### Table of band gaps for crystals of two elements

Calculations with HSE06@PBE in GPAW 26.7.0 gave the band gaps shown here. The table contains 10 crystals of two elements. A prior relaxation with PBE provided the structures for these calculations. The column with the mean atomic mass comes from the formula alone.

| crystal | mean atomic mass (u) | band gap (eV) |
|---|---|---|
| MgF2 (Imma) | 20.77 | 8.6 |
| NaCl (rock salt) | 29.22 | 6.3 |
| GeO2 (P6_422) | 34.88 | 4.9 |
| Nb2O5 (C2/m) | 37.97 | 4.4 |
| Nb2O5 (Pmm2) | 37.97 | 3.3 |
| GaN (NiAs type) | 41.87 | 2.2 |
| LiBr (rock salt) | 43.42 | 6.0 |
| WN2 (Fd-3m) | 70.62 | 1.6 |
| TeSe8 (P1) | 84.37 | 1.5 |
| RbI (CsCl type) | 106.18 | 4.2 |

Among these crystals, the band gap is largest for MgF2 (8.6 eV). It is smallest for TeSe8 (1.5 eV). The mean atomic mass mostly falls as the band gap rises. Crystals with a larger band gap usually show a lower mean atomic mass. Against the trend, the mean atomic mass of LiBr is higher than that of Nb2O5 (Pmm2), at 43.42 u against 37.97 u. This holds although the band gap of LiBr is larger, at 6.0 eV against 3.3 eV. Another exception is the pair of RbI and GaN. RbI has the larger band gap, with 4.2 eV against 2.2 eV. Yet the mean atomic mass of RbI is higher, with 106.18 u against 41.87 u.